Calculated volume per atom, band gap and density of crystals that contain calcium

We calculate the volume per atom, band gap and density of 12 crystals that contain calcium with PBEsol+D3(BJ) in SIESTA, and the following table reports the results.

<table>
<tr><th>crystal</th><th>structure</th><th>volume per atom (Å³)</th><th>band gap (eV)</th><th>density (g/cm³)</th></tr>
<tr><td>Ca2BrCl3</td><td>P-6m2</td><td>33.3</td><td>4.2</td><td>2.212</td></tr>
<tr><td>CaMgS2</td><td>P4/mmm</td><td>19.5</td><td>2.2</td><td>2.729</td></tr>
<tr><td>CaSi6N8</td><td>Imm2</td><td>11.5</td><td>2.9</td><td>3.092</td></tr>
<tr><td>CaF2</td><td>fluorite</td><td>13.0</td><td>7.4</td><td>3.334</td></tr>
<tr><td>Ca3P2O8</td><td>R-3m</td><td>11.0</td><td>5.5</td><td>3.604</td></tr>
<tr><td>Ca2ZnN2</td><td>I4/mmm</td><td>15.1</td><td>0.5</td><td>3.822</td></tr>
<tr><td>Ca2TeSe</td><td>P4/mmm</td><td>27.3</td><td>1.6</td><td>4.361</td></tr>
<tr><td>Ca4Te3Se</td><td>Pm-3m</td><td>28.7</td><td>1.5</td><td>4.505</td></tr>
<tr><td>Ca4Bi2S</td><td>I4/mmm</td><td>29.6</td><td>0.6</td><td>4.888</td></tr>
<tr><td>CaCd2P2</td><td>P-3m1</td><td>20.9</td><td>1.1</td><td>5.185</td></tr>
<tr><td>CaBiS2F</td><td>P4/nmm</td><td>20.6</td><td>0.8</td><td>5.362</td></tr>
<tr><td>CaMg2Bi2</td><td>P-3m1</td><td>28.4</td><td>0.6</td><td>5.923</td></tr>
</table>

On the whole, the density falls as the band gap rises, although the trend admits exceptions. One exception concerns CaCd2P2 and Ca2ZnN2: CaCd2P2 has the larger band gap, 1.1 eV compared with 0.5 eV, but its density, 5.185 g/cm³, is higher than the 3.822 g/cm³ of Ca2ZnN2. Likewise, Ca3P2O8 reaches a larger band gap than CaMgS2 (5.5 eV versus 2.2 eV) and still has a higher density, with 3.604 g/cm³ against 2.729 g/cm³. A mean band gap of 0.7 eV characterizes the 3 crystals that contain bismuth, compared with 3.0 eV for the others. CaF2 shows the largest band gap in the table (7.4 eV), while Ca2ZnN2 shows the smallest (0.5 eV).